Computed electron affinity, band gap and ionisation energy for films that contain silicon

The table below lists the calculated electron affinity, band gap and ionisation energy of 9 films that contain silicon. All values were obtained with r2SCAN+D3(BJ) in VASP. The calculations start from structures that had already been relaxed with PBEsol.

| crystal | crystal structure | film | electron affinity (eV) | band gap (eV) | ionisation energy (eV) |
|---|---|---|---|---|---|
| SnSiO4(010) | Cmmm | 12.9 Å | 5.56 | 2.0 | 7.590 |
| Si2GeN4(010) | P2_1/m | 7.4 Å | 4.77 | 1.3 | 6.084 |
| SiGeSn(001) | C2/m | 16.0 Å, H-capped | 3.90 | 0.8 | 4.700 |
| Si2PbC3(11-20) | P3m1 | 9.9 Å | 3.77 | 0.6 | 4.333 |
| Si3N4(0001) | P6_3/m | 7.3 Å | 3.70 | 2.3 | 6.022 |
| SiGeSn2(11-20) | R3m | 8.6 Å, H-capped | 3.44 | 1.2 | 4.664 |
| Mg2Si2SeO5(100) | – | 12 Å, Se at the surface | 2.92 | 1.2 | 4.157 |
| MgSiO3(100) | C2/m | 20.7 Å | 2.83 | 4.0 | 6.819 |
| CaMgSi(001) | Pnma | 16.5 Å | 2.38 | 0.2 | 2.621 |

Crystals with a higher ionisation energy tend to have a larger band gap as well. Compare SiGeSn(001) with Mg2Si2SeO5(100). The ionisation energy is higher for SiGeSn(001) (4.700 eV against 4.157 eV), but the band gap of SiGeSn(001) is smaller (0.8 eV against 1.2 eV). The values of the band gap span from 0.2 eV, found for CaMgSi(001), to 4.0 eV, found for MgSiO3(100).